A comparison of density of states near the Fermi level, elastic constant C33, elastic constant C11 and band gap across crystals of space group I4/mmm

The density of states near the Fermi level, elastic constant C33, elastic constant C11 and band gap shown below were computed for 8 crystals of space group I4/mmm using PBE in Quantum ESPRESSO 7.5.

```json
[
  {"crystal": "Ca", "DOS within 0.2 eV of the Fermi level (states/eV per atom)": 1.5, "C33 (GPa)": 19.8, "C11 (GPa)": 15, "band gap (eV)": 0.00},
  {"crystal": "SrSi2", "DOS within 0.2 eV of the Fermi level (states/eV per atom)": 0.4, "C33 (GPa)": 120.9, "C11 (GPa)": 45, "band gap (eV)": 0.00},
  {"crystal": "AgAuSn", "DOS within 0.2 eV of the Fermi level (states/eV per atom)": 0.4, "C33 (GPa)": 102.6, "C11 (GPa)": 93, "band gap (eV)": 0.00},
  {"crystal": "AuPdSn", "DOS within 0.2 eV of the Fermi level (states/eV per atom)": 0.5, "C33 (GPa)": 188.2, "C11 (GPa)": 125, "band gap (eV)": 0.00},
  {"crystal": "NiCuSn", "DOS within 0.2 eV of the Fermi level (states/eV per atom)": 0.4, "C33 (GPa)": 176.2, "C11 (GPa)": 149, "band gap (eV)": 0.00},
  {"crystal": "TiH2", "DOS within 0.2 eV of the Fermi level (states/eV per atom)": 0.4, "C33 (GPa)": 160.0, "C11 (GPa)": 213, "band gap (eV)": 0.00},
  {"crystal": "ZrH2", "DOS within 0.2 eV of the Fermi level (states/eV per atom)": 0.2, "C33 (GPa)": 150.9, "C11 (GPa)": 222, "band gap (eV)": 0.00},
  {"crystal": "TiMo2", "DOS within 0.2 eV of the Fermi level (states/eV per atom)": 0.8, "C33 (GPa)": 317.4, "C11 (GPa)": 382, "band gap (eV)": 0.00}
]
```

In most cases, a crystal with a higher elastic constant C11 than another also has a higher elastic constant C33. An example of an exception is provided by ZrH2 and AuPdSn. The elastic constant C11 is higher for ZrH2 (222 GPa) than for AuPdSn (125 GPa), but the elastic constant C33 is lower for ZrH2, at 150.9 GPa against 188.2 GPa. The highest elastic constant C11 in the table belongs to TiMo2 (382 GPa), and the lowest to Ca (15 GPa).